**Minimum direct gaps of crystals that contain barium**

The values in this table are minimum direct gaps for 8 crystals that contain barium, calculated in VASP at the LAK level. The atomic positions and cell shapes were taken from a prior PBEsol relaxation. The mean atomic mass column comes from the chemical formula alone, not from the calculations.

| crystal | structure | minimum direct gap (eV) | mean atomic mass (u) |
|---|---|---|---|
| Ba2TaGaO6 | Fm-3m | 4.688 | 62.1 |
| Ba2CaMoO6 | I4/m | 2.781 | 50.7 |
| BaHfSO2 | P4/mmm | 3.121 | 76.0 |
| BaGaBCl2O3 | P6_3/m | 5.151 | 42.1 |
| BaGaBH2O3 | P6_3/m | 4.714 | 33.5 |
| Ba2Zn3As2O2 | I4/mmm | 0.918 | 72.5 |
| BaMn2As2 | I4/mmm | 0.587 | 79.4 |
| BaSnP2O8 | C2/m | 4.987 | 37.2 |

Looking at the minimum direct gap, the range runs from 0.587 eV for BaMn2As2 up to 5.151 eV for BaGaBCl2O3. Crystals with a higher mean atomic mass tend to have a smaller minimum direct gap, though this is a tendency rather than a strict rule. BaGaBCl2O3 goes against this. Its mean atomic mass is higher than that of BaGaBH2O3 (42.1 u against 33.5 u), yet its minimum direct gap is larger (5.151 eV against 4.714 eV). Averaged over the 3 entries that contain gallium, the minimum direct gap is 4.851 eV, compared with 2.479 eV for the remaining ones.